The table lists the density and density of states near the Fermi level of 12 crystals of three elements, which I calculated with OFR2 in VASP. Only the mean atomic mass is not a calculated quantity here, since it follows from the formula.

| crystal | structure | density (g/cm³) | DOS within 0.2 eV of the Fermi level (states/eV per atom) | mean atomic mass (u) |
|---|---|---|---|---|
| TiAl5Cu | P4/mmm | 3.8 | 0.58 | 35.2 |
| Cu3AsS4 | P-43m | 4.5 | 0.31 | 49.2 |
| TiTa2W | Heusler | 14.6 | 1.45 | 148.4 |
| Ti5C2N3 | P-6m2 | 5.0 | 0.80 | 30.5 |
| Ti3NO2 | P-3m1 | 5.5 | 0.53 | 31.6 |
| TiAl5Ir | P4/mmm | 5.6 | 0.42 | 53.6 |
| AlCo2Ge2 | P-3m1 | 7.3 | 0.38 | 58.0 |
| V2FeW | Heusler | 11.0 | 0.49 | 85.4 |
| InCuSn | half-Heusler | 7.9 | 0.36 | 99.0 |
| Hf2PbC | P6_3/mmc | 13.6 | 0.38 | 144.0 |
| Zr5C2N3 | P-6m2 | 6.8 | 0.49 | 52.2 |
| Hf2TaN | Cmmm | 14.4 | 0.42 | 138.0 |

Knowing the mean atomic mass of a crystal here says little about its density of states near the Fermi level. TiTa2W has the highest density of states near the Fermi level in the table (1.45 states/eV per atom), and Cu3AsS4 has the lowest density of states near the Fermi level (0.31 states/eV per atom).